## Table of defect formation energy and maximum shift of a host atom for point defects in crystals that contain gold

Here you find calculated defect formation energy and maximum shift of a host atom for 8 point defects in crystals that contain gold. The method is r2SCAN, and the program is VASP.

\begin{tabular}{lrrrr}
\hline
crystal & crystal structure & defect & defect formation energy (eV) & max. shift of a host atom (Å) \\
\hline
LuInAu2 & Heusler & Lu vacancy, cell of 31 atoms & 2.8 & 0.37 \\
YAuSn & half-Heusler & Y-on-Au antisite, cell of 24 atoms & 4.5 & 0.21 \\
In2Au2BiSb & P-4m2 & In vacancy (site 2 of 2), cell of 23 atoms & 1.0 & 0.20 \\
InAgAu3 & P3m1 & In-on-Au antisite (next to 3 Ag, 6 Au and 2 In), cell of 30 atoms & -0.1 & 0.14 \\
YAuPb & half-Heusler & Y-on-Pb antisite, cell of 24 atoms & 1.4 & 0.13 \\
In2Ag9Au & P4/mmm & In-on-Ag antisite (site 2 of 4), cell of 24 atoms & 0.2 & 0.09 \\
NaAu2 & cubic Laves & Na-on-Au antisite, cell of 24 atoms & -0.2 & 0.08 \\
AgAu3 & Cu3Au type & Au-on-Ag antisite, cell of 32 atoms & 0.3 & 0.01 \\
\hline
\end{tabular}

The maximum shift of a host atom is largest for the Lu vacancy in LuInAu2 (0.37 Å) and smallest for the Au-on-Ag antisite in AgAu3 (0.01 Å). As a rule, a larger maximum shift of a host atom comes with a higher defect formation energy. There may be exceptions.

Take the In-on-Au antisite in InAgAu3 and the Au-on-Ag antisite in AgAu3. The maximum shift of a host atom of the In-on-Au antisite in InAgAu3 is larger (0.14 Å vs. 0.01 Å), but its defect formation energy is lower (-0.1 eV vs. 0.3 eV). This goes against the trend. Split the table into two groups. The 3 crystals that contain silver have a mean maximum shift of a host atom of 0.08 Å. The rest have a mean of 0.20 Å.